## Overview of shear modulus, volume per atom, bulk modulus and Poisson's ratio in crystals that contain phosphorus

All 10 crystals that contain phosphorus in the table were calculated in UPET 0.3.1 with PET-OMat-S, and the shear modulus, volume per atom, bulk modulus and Poisson's ratio given are the resulting values.

| crystal | structure | shear modulus (GPa) | volume per atom (Å³) | bulk modulus (GPa) | Poisson's ratio |
|---|---|---|---|---|---|
| MgAs3P | Pc | 27 | 23.002 | 45.2 | 0.2484 |
| Ba6Na2PN | P-3m1 | 3 | 49.119 | 8.9 | 0.3357 |
| Al3InSbAsP2 | Pmm2 | 34 | 25.009 | 62.5 | 0.2687 |
| Sr2ZnAsP | Cmc2_1 | 27 | 26.719 | 43.7 | 0.2463 |
| Al2In2As3P | Pmm2 | 33 | 25.574 | 59.8 | 0.2700 |
| CsRbTi4P2C2 | I4mm | 14 | 24.425 | 47.0 | 0.3656 |
| Al2Ga2AsP3 | Fmm2 | 46 | 21.519 | 74.6 | 0.2449 |
| AlGa3Sb2P2 | Cm | 36 | 25.221 | 56.4 | 0.2390 |
| Al6AsP5 | C222 | 46 | 21.297 | 80.0 | 0.2597 |
| Al7InP8 | P-3m1 | 30 | 16.907 | 92.6 | 0.3538 |

Of the crystals in the table, 6 contain aluminium. Their mean shear modulus is 38 GPa, while that of the others is 18 GPa. Crystals with a higher shear modulus mostly show a higher bulk modulus as well, with some exceptions. One exception is AlGa3Sb2P2 against Al7InP8: AlGa3Sb2P2 has the higher shear modulus (36 GPa against 30 GPa), yet its bulk modulus is lower, at 56.4 GPa compared with 92.6 GPa.